## Films that contain silicon: calculated density of states near the Fermi level and work function

The following table gives calculated density of states near the Fermi level and work function for 8 films that contain silicon. The calculations used PBEsol and were carried out in GPAW. The structures used here were first relaxed with PBE. The tabulated values were then calculated on those fixed structures.

```
crystal            crystal structure                     film  DOS within 0.2 eV of the Fermi level (states/eV per atom)  work function (eV)
PdSi(010)                       Pnma                    6.9 Å                                                      0.406                4.68
NiSi2(111)                  fluorite                   12.6 Å                                                      0.318                4.65
TiSi2(001)                      Cmcm                    7.2 Å                                                      0.457                4.49
Li5Ga6Ru5Si4(110)                  –  11 Å, Si at the surface                                                      0.432                4.21
TiVSi4(110)                     F222                    8.1 Å                                                      0.668                4.18
ZrHfSi2(010)                  Pmc2_1                   15.9 Å                                                      0.572                3.92
ZrSiGe(010)                     Fdd2                   11.4 Å                                                      0.527                3.62
ZrSi(010)                       Pnma                    7.6 Å                                                      0.468                3.61
```

The work function spans a range from 3.61 eV for ZrSi(010) up to 4.68 eV for PdSi(010). The table shows an inverse tendency between density of states near the Fermi level and work function. A higher density of states near the Fermi level mostly comes with a smaller work function.

TiVSi4(110) and ZrSi(010) go against this tendency. The density of states near the Fermi level of TiVSi4(110) (0.668 states/eV per atom) is higher than that of ZrSi(010) (0.468 states/eV per atom), yet its work function (4.18 eV) is larger than the work function of ZrSi(010) (3.61 eV). Splitting the table by whether the crystals contain zirconium gives a mean work function of 3.72 eV for those 3 crystals and 4.44 eV for the rest.